17 films that contain silicon, work function and density of states near the Fermi level. All values calculated with PBE in CP2K. The calculations use structures relaxed earlier with LDA.

| crystal | crystal structure | film | work function (eV) | DOS within 0.2 eV of the Fermi level (states/eV per atom) |
|---|---|---|---|---|
| PdSi(001) | Pnma | 12.1 Å | 4.57 | 0.419 |
| CoSi2(111) | fluorite | 9.2 Å | 5.19 | 0.649 |
| Ni2SiGe(001) | P2_1 | 4.6 Å | 4.65 | 0.422 |
| MoSi2(001) | I4/mmm | 15.6 Å | 4.51 | 0.227 |
| NiSi2(111) | fluorite | 6.2 Å | 4.58 | 0.428 |
| Ni3SiGe2(100) | – | 8 Å, Si at the surface | 4.80 | 0.527 |
| CoNiSiGe(010) | Pmc2_1 | 11.5 Å | 4.44 | 0.355 |
| TiVSi4(001) | P2/c | 11.5 Å | 4.85 | 0.530 |
| TiSi2(010) | Fddd | 10.2 Å | 4.75 | 0.554 |
| La2NiSi3(11-20) | P-6m2 | 6.0 Å | 3.45 | 0.904 |
| TaSi2(0001) | P6_222 | 6.5 Å | 4.35 | 0.780 |
| TiTaSi4(001) | – | 8 Å, Ta at the surface | 4.29 | 0.707 |
| CoNiSi4(11-20) | R-3m | 5.6 Å | 5.00 | 0.571 |
| Ta2Si(101) | I4/mcm | 3.9 Å | 4.24 | 0.838 |
| MoSiGe(100) | Pmn2_1 | 10.1 Å | 4.64 | 0.234 |
| TiVCo2Si2(010) | P2_1/m | 3.6 Å | 4.58 | 1.010 |
| Si4GeC(010) | Imm2 | 3.6 Å | 4.75 | 0.366 |

No clear connection between density of states near the Fermi level and work function is apparent here. Work function: maximum 5.19 eV (CoSi2(111)), minimum 3.45 eV (La2NiSi3(11-20)).